# Volume per atom and density of crystals that contain tungsten

Calculations with LAK in VASP gave the volume per atom and density of 9 crystals that contain tungsten, which are collected in the table. Mean atomic masses follow from the formulas alone and are not part of the computed results.

```
crystal            volume per atom (Å³)  mean atomic mass (u)  density (g/cm³)
AlWMo2 (Ama2)                    15.746                 100.7            10.62
VWCN (R3m)                        9.985                  65.2            10.84
WSiGe (Cmcm)                     14.399                  94.9            10.94
W3MoN4 (P-6m2)                   10.477                  87.9            13.94
NbW7 (P-4m2)                     16.679                 172.5            17.17
W4Si5Ge3 (Cm)                    14.175                  91.1            10.68
CuW3 (Fm-3m)                     15.357                 153.8            16.63
WMo3 (Fm-3m)                     16.379                 117.9            11.95
Nb2WMoO10 (P-4m2)                14.450                  44.7             5.13
```

The largest volume per atom in the table is that of NbW7, at 16.679 Å³, and the smallest is that of VWCN, at 9.985 Å³. As a tendency, the crystals whose mean atomic mass is higher also show a larger volume per atom. An exception is found in W3MoN4 and Nb2WMoO10: the mean atomic mass of W3MoN4 is higher (87.9 u against 44.7 u), but its volume per atom of 10.477 Å³ is smaller than the 14.450 Å³ of Nb2WMoO10.